The entries of the following table give the maximum atomic spin moment, volume per atom and formation energy of 9 crystals of space group C222_1, as computed with PBE in VASP. The mean atomic mass listed in the table is obtained from the formula, not from the calculations.

| crystal | max. spin moment of an atom (μB) | volume per atom (Å³) | mean atomic mass (u) | formation energy (eV/atom) |
|---|---|---|---|---|
| MnAl4Sn | 3.0 | 17.15 | 46.93 | 0.10 |
| K4CoSb2 | 2.0 | 39.23 | 65.55 | -0.18 |
| GaNi2Ge3 | 0.0 | 15.04 | 67.50 | -0.23 |
| BaSrFe4 | 1.9 | 21.46 | 74.72 | 0.59 |
| K4FeBi2 | 3.1 | 41.72 | 90.03 | -0.06 |
| K4NiBi2 | 0.8 | 39.61 | 90.43 | -0.17 |
| K4CoBi2 | 1.9 | 40.59 | 90.47 | -0.07 |
| Rb4MnBi2 | 4.2 | 48.40 | 116.40 | -0.12 |
| Rb4NiBi2 | 0.9 | 44.72 | 116.93 | -0.15 |

On the whole, the mean atomic mass follows the volume per atom, with crystals of larger volume per atom mostly showing a higher mean atomic mass. Comparing MnAl4Sn with GaNi2Ge3 shows a departure from the tendency: MnAl4Sn has the larger volume per atom (17.15 Å³ versus 15.04 Å³) but the lower mean atomic mass (46.93 u versus 67.50 u). Compared with measurement, PBE generally overestimates volumes slightly, which leads to slightly low densities.